Surface energy, mean nearest-neighbour distance, ionisation energy and electron affinity in a set of films that contain silicon

The values in the following table are surface energy, mean nearest-neighbour distance, ionisation energy and electron affinity for 10 films that contain silicon, all computed with LDA in GPAW.

| crystal | crystal structure | film | surface energy (J/m²) | mean nearest-neighbour distance (Å) | ionisation energy (eV) | electron affinity (eV) |
|---|---|---|---|---|---|---|
| NaAlSi(100) | P4/nmm | 8.1 Å | 0.75 | 2.66 | 3.5 | 3.475 |
| Si3Ge2C(100) | I-4m2 | 3.6 Å | 0.99 | 2.07 | 4.5 | 4.357 |
| Si2GeSnC2(11-20) | P3m1 | 5.2 Å | 1.21 | 1.95 | 4.7 | 4.683 |
| Si2Ge5C(11-20) | P3m1 | 3.8 Å | 0.80 | 2.14 | 5.0 | 4.514 |
| Si2GeC(11-20) | P3m1 | 3.4 Å | 0.57 | 1.97 | 5.1 | 4.451 |
| Si2GeN4(010) | P2_1/m | 4.4 Å | 2.96 | 1.70 | 6.1 | 5.441 |
| Ge2SiN4(010) | P2_1/m | 6.0 Å | 2.51 | 1.72 | 6.5 | 5.056 |
| SiGeN2O(010) | Cc | 8.4 Å | 2.08 | 1.68 | 6.8 | 4.496 |
| ZrSiO4(110) | I4_1/amd | 9.3 Å | 1.51 | 1.71 | 8.1 | 3.721 |
| SiO2(110) | I-4 | 6.2 Å | 1.84 | 1.58 | 8.2 | 4.699 |

In most pairs of crystals, the one with the larger mean nearest-neighbour distance has the lower ionisation energy. The tendency does not hold for Si2Ge5C(11-20) and Si3Ge2C(100). Although Si2Ge5C(11-20) has the larger mean nearest-neighbour distance, 2.14 Å compared with 2.07 Å, its ionisation energy of 5.0 eV is higher than the 4.5 eV of Si3Ge2C(100). The ionisation energy is highest for SiO2(110), with 8.2 eV, and lowest for NaAlSi(100), with 3.5 eV. Among the 3 crystals that contain oxygen, the mean ionisation energy is 7.7 eV, compared with 5.1 eV for the remaining ones.